### Calculated band gaps for crystals of space group P-4m2

The table lists the band gaps of 14 crystals of space group P-4m2, calculated with LDA in GPAW with local orbitals. All structures were relaxed with r2SCAN before these calculations. The mean atomic mass does not come from the calculations. It follows from the formula.

```json
[
  {"crystal": "Be2TeSe", "band gap (eV)": 3.1, "mean atomic mass (u)": 56.15},
  {"crystal": "Hg2SeS", "band gap (eV)": 0.0, "mean atomic mass (u)": 128.05},
  {"crystal": "Mg2SeS", "band gap (eV)": 2.6, "mean atomic mass (u)": 39.91},
  {"crystal": "Cd2TeSe", "band gap (eV)": 0.2, "mean atomic mass (u)": 107.85},
  {"crystal": "Ca2SeS", "band gap (eV)": 2.8, "mean atomic mass (u)": 47.80},
  {"crystal": "BeCuS2", "band gap (eV)": 0.0, "mean atomic mass (u)": 34.17},
  {"crystal": "Si7Sn", "band gap (eV)": 0.3, "mean atomic mass (u)": 39.41},
  {"crystal": "Pb2SeS", "band gap (eV)": 0.3, "mean atomic mass (u)": 131.36},
  {"crystal": "Si7C", "band gap (eV)": 0.0, "mean atomic mass (u)": 26.08},
  {"crystal": "Si7Ge", "band gap (eV)": 0.5, "mean atomic mass (u)": 33.65},
  {"crystal": "MgHgTe2", "band gap (eV)": 0.4, "mean atomic mass (u)": 120.02},
  {"crystal": "Zn2SeS", "band gap (eV)": 1.4, "mean atomic mass (u)": 60.45},
  {"crystal": "Be2SeS", "band gap (eV)": 3.6, "mean atomic mass (u)": 32.26},
  {"crystal": "Mg2TeSe", "band gap (eV)": 1.8, "mean atomic mass (u)": 63.80}
]
```

The band gap does not change in one direction along Be2SeS 3.6 eV, Mg2SeS 2.6 eV, Ca2SeS 2.8 eV, even though only one element descends its group. The band gap and the mean atomic mass show no clear relation in this table. Of the crystals, 9 contain selenium. Their mean band gap is 1.8 eV, compared with 0.2 eV for the rest.

We expect the band gaps from LDA to fall below the measured ones, as they usually do.